The table lists the elastic constant C44 and density of 20 crystals of four elements, calculated with PET-MAD-S 1.6 in UPET.

\begin{tabular}{lrrr}
\hline
crystal & structure & C44 (GPa) & density (g/cm³) \\
\hline
NbCuPtRu & P4mm & 78.22 & 12.740 \\
ZrHf4CN4 & R3m & 176.94 & 12.163 \\
Zr2Hf2CN2 & I-4m2 & 127.43 & 9.895 \\
Hg4Te2SeS & P3m1 & 9.86 & 7.659 \\
HfTi3CN3 & R3m & 184.06 & 7.597 \\
Ba3TiSn2O9 & P-3m1 & 105.48 & 6.822 \\
BaHfMoO6 & F-43m & 78.44 & 6.551 \\
Li2WSiO6 & P4/m & 108.77 & 5.657 \\
Na2TaVO6 & R3 & 30.01 & 5.570 \\
ScAl2In3N6 & P31m & 65.38 & 5.401 \\
Ca3Zr3In2N2 & P-4m2 & 60.28 & 5.340 \\
AlGa4In3As8 & P3m1 & 27.99 & 5.205 \\
Cs2AuSbI6 & P4/mmm & 7.44 & 5.167 \\
Cs2TiAg2Se4 & P4\_2/mcm & 12.12 & 5.096 \\
AlGa2As2N & P3m1 & 42.93 & 4.965 \\
NaAsBrN & R3m & 33.05 & 4.588 \\
Na8Al3InPb4 & P-6m2 & 9.80 & 4.451 \\
NaCaLaI6 & P312 & 11.95 & 4.222 \\
Rb4NbGaF12 & P-3m1 & 7.69 & 3.960 \\
RbNaMg2F6 & P4/mmm & 40.01 & 3.593 \\
\hline
\end{tabular}

In most pairs of crystals, the one with the higher density also has the higher elastic constant C44. Hg4Te2SeS breaks the pattern relative to Ca3Zr3In2N2. Its density is higher (7.659 g/cm³ against 5.340 g/cm³), and still its elastic constant C44 is lower (9.86 GPa against 60.28 GPa). Compare Hg4Te2SeS and HfTi3CN3: similar densities (7.659 g/cm³, 7.597 g/cm³), clearly different elastic constants C44 (9.86 GPa, 184.06 GPa). Cs2AuSbI6 shows the lowest elastic constant C44, 7.44 GPa, and HfTi3CN3 the highest, 184.06 GPa.